# Effective electron mass and birefringence across crystals that contain copper

The table below lists effective electron mass and birefringence for 6 crystals that contain copper. These are calculated values, obtained with PBEsol using VASP.

| crystal | structure | electron mass (mₑ) | birefringence, extraordinary less ordinary index |
|---|---|---|---|
| AlGaCu2O4 | P-3m1 | 0.5 | -0.3194 |
| YCuO2 | R-3m | 0.6 | -0.1366 |
| LaCuO2 | P6_3/mmc | 0.9 | -0.1128 |
| Cu2O | Pn-3m | 0.9 | 0.0000 |
| Cu4ICl3 | P-43m | 0.2 | 0.0000 |
| Cu4IBr3 | P-43m | 0.1 | 0.0000 |

Comparing the effective electron mass with the birefringence across the table, no obvious trend shows up.